This table covers 15 films that contain silicon. It shows the electron affinity, band gap and ionisation energy of each. The values were computed with LDA, using GPAW. The crystal structures were relaxed beforehand with r2SCAN.

```json
[
  {"crystal": "K2SiF6(110)", "crystal structure": "Fm-3m", "film": "5.7 Å", "electron affinity (eV)": 1.69, "band gap (eV)": 6.6, "ionisation energy (eV)": 8.328},
  {"crystal": "SiO2(100)", "crystal structure": "C222_1", "film": "4.3 Å", "electron affinity (eV)": 2.34, "band gap (eV)": 6.0, "ionisation energy (eV)": 8.373},
  {"crystal": "MgSiO3(001)", "crystal structure": "C2/c", "film": "7.4 Å", "electron affinity (eV)": 3.07, "band gap (eV)": 3.1, "ionisation energy (eV)": 6.196},
  {"crystal": "TiSiO4(010)", "crystal structure": "Pmc2_1", "film": "15.3 Å", "electron affinity (eV)": 3.64, "band gap (eV)": 2.9, "ionisation energy (eV)": 6.531},
  {"crystal": "Al2SiGeO7(010)", "crystal structure": "Cm", "film": "7.8 Å", "electron affinity (eV)": 4.79, "band gap (eV)": 2.8, "ionisation energy (eV)": 7.543},
  {"crystal": "SiGeO4(010)", "crystal structure": "Cmmm", "film": "6.1 Å", "electron affinity (eV)": 5.63, "band gap (eV)": 2.5, "ionisation energy (eV)": 8.120},
  {"crystal": "Si3Sn(001)", "crystal structure": "Cmcm", "film": "4.0 Å, H-capped", "electron affinity (eV)": 3.20, "band gap (eV)": 2.0, "ionisation energy (eV)": 5.171},
  {"crystal": "Si3N4(0001)", "crystal structure": "P6_3/m", "film": "7.3 Å", "electron affinity (eV)": 4.10, "band gap (eV)": 1.9, "ionisation energy (eV)": 5.995},
  {"crystal": "SiGe2(100)", "crystal structure": "C2/m", "film": "5.9 Å, H-capped", "electron affinity (eV)": 3.05, "band gap (eV)": 1.5, "ionisation energy (eV)": 4.569},
  {"crystal": "SiGe(010)", "crystal structure": "Cm", "film": "7.9 Å, H-capped", "electron affinity (eV)": 3.40, "band gap (eV)": 1.2, "ionisation energy (eV)": 4.558},
  {"crystal": "Si2Sn(100)", "crystal structure": "I-4m2", "film": "6.1 Å, H-capped", "electron affinity (eV)": 3.80, "band gap (eV)": 0.9, "ionisation energy (eV)": 4.707},
  {"crystal": "ZrSiC2(11-20)", "crystal structure": "R3m", "film": "9.9 Å", "electron affinity (eV)": 3.17, "band gap (eV)": 0.7, "ionisation energy (eV)": 3.884},
  {"crystal": "CdSiTeC(11-20)", "crystal structure": "R3m", "film": "7.8 Å", "electron affinity (eV)": 4.67, "band gap (eV)": 0.7, "ionisation energy (eV)": 5.341},
  {"crystal": "SiGe5(010)", "crystal structure": "Imm2", "film": "18.2 Å, H-capped", "electron affinity (eV)": 3.72, "band gap (eV)": 0.5, "ionisation energy (eV)": 4.252},
  {"crystal": "Mg2Si(111)", "crystal structure": "antifluorite", "film": "11.0 Å", "electron affinity (eV)": 3.03, "band gap (eV)": 0.5, "ionisation energy (eV)": 3.522}
]
```

The ionisation energy mostly grows with the band gap. A few crystals may break this pattern. Compare MgSiO3(001) with SiGeO4(010). The band gap is larger for MgSiO3(001), at 3.1 eV against 2.5 eV. The ionisation energy of MgSiO3(001), 6.196 eV, is nevertheless lower than that of SiGeO4(010), 8.120 eV.

SiGe2(100) and CdSiTeC(11-20) are also an exception. SiGe2(100) has the larger band gap, with 1.5 eV against 0.7 eV. Yet its ionisation energy is lower, with 4.569 eV against 5.341 eV. Consider the 5 crystals that contain oxygen. On average their ionisation energy is 7.353 eV. The other crystals average 5.033 eV. SiO2(100) has the highest ionisation energy in the table, at 8.373 eV. Mg2Si(111) has the lowest, at 3.522 eV.